Crystals that contain germanium compared by density and volume per atom

For 13 crystals that contain germanium, the density and volume per atom were calculated with PET-MAD-S 1.6 in UPET, and the results are collected below. The mean atomic mass listed here follows from the formula and is not an outcome of the calculations.

| crystal | mean atomic mass (u) | density (g/cm³) | volume per atom (Å³) |
|---|---|---|---|
| MgGa2GeN4 (I-4) | 37 | 5.27 | 11.5 |
| TlGe2SbN4 (I-4) | 66 | 7.46 | 14.7 |
| Au2Ge2Te5 (P3m1) | 131 | 8.42 | 25.8 |
| Ta4Ge3C (P-43m) | 119 | 9.33 | 21.2 |
| Ba2GeO4 (I4/mmm) | 59 | 6.56 | 14.9 |
| SiGe15 (Pm) | 70 | 5.09 | 22.8 |
| Sc2GeTe2S2 (I-4m2) | 69 | 4.51 | 25.4 |
| TiGe2 (Fddd) | 64 | 6.71 | 15.9 |
| Zr2HfTaGe4 (Pmmm) | 104 | 9.47 | 18.2 |
| Mg2SiGeN4 (Pc) | 26 | 3.81 | 11.2 |
| Ba2CdGe2O7 (P-42_1m) | 54 | 5.16 | 17.3 |
| LiSiGe (R3m) | 36 | 3.07 | 19.4 |
| Hf2Ge (I4/mcm) | 143 | 12.45 | 19.1 |

The highest density belongs to Hf2Ge (12.45 g/cm³) and the lowest to LiSiGe (3.07 g/cm³). The mean atomic mass and the density largely go together: a higher mean atomic mass usually comes with a higher density. SiGe15 and Ba2GeO4 provide a counterexample. The mean atomic mass of SiGe15 is higher (70 u against 59 u), but the density of SiGe15 is lower (5.09 g/cm³ against 6.56 g/cm³). That SiGe15 is less dense than Ba2GeO4 despite its heavier atoms is explained by its larger volume per atom, 22.8 Å³ compared with 14.9 Å³. Because density equals the mean atomic mass over the volume per atom, the extra room wins. Averaged over the 3 crystals that contain silicon, the density comes to 3.99 g/cm³. For the remaining crystals the mean is 7.53 g/cm³.